## Computed values of density of states near the Fermi level and degree of spin polarisation near the Fermi level for crystals that contain phosphorus

The density of states near the Fermi level and degree of spin polarisation near the Fermi level of 12 crystals that contain phosphorus were obtained from LDA calculations run in GPAW 26.7.0, and the results are tabulated here. Before these calculations, all structures had been relaxed with rev-vdW-DF2.

| crystal | structure | DOS within 0.2 eV of the Fermi level (states/eV per atom) | degree of spin polarisation (%) |
|---|---|---|---|
| Cr2PIBr2 | Pmm2 | 0.33 | 98.9 |
| CrPTe3 | C2/m | 0.38 | 8.6 |
| CrPSe3 | C2/m | 0.38 | 8.6 |
| MnPSe3 | C2/m | 0.41 | 55.4 |
| MnPSe3 | R-3 | 0.44 | 60.1 |
| Mn2SbP2 | P6_3/mmc | 0.70 | 19.5 |
| Fe2PCl | P4mm | 0.73 | 27.5 |
| CrPCl | P-6m2 | 0.79 | 61.2 |
| Mn2BiP2 | P6_3/mmc | 0.79 | 46.5 |
| MnFeP2S6 | C2 | 0.86 | 16.1 |
| MoPI | P-6m2 | 0.96 | 49.8 |
| MoPF | P-6m2 | 1.00 | 13.3 |

Within this table, no clear connection was found between the degree of spin polarisation near the Fermi level of a crystal and its density of states near the Fermi level. Similar degrees of spin polarisation near the Fermi level did not mean similar densities of states near the Fermi level. MnPSe3 (R-3) and CrPCl had degrees of spin polarisation near the Fermi level of 60.1 % and 61.2 % but densities of states near the Fermi level of 0.44 states/eV per atom and 0.79 states/eV per atom. The highest density of states near the Fermi level in the table, 1.00 states/eV per atom, was found for MoPF. The lowest, 0.33 states/eV per atom, was found for Cr2PIBr2. Of the crystals in the table, 3 contain selenium. Their density of states near the Fermi level averaged 0.41 states/eV per atom, whereas the others averaged 0.73 states/eV per atom.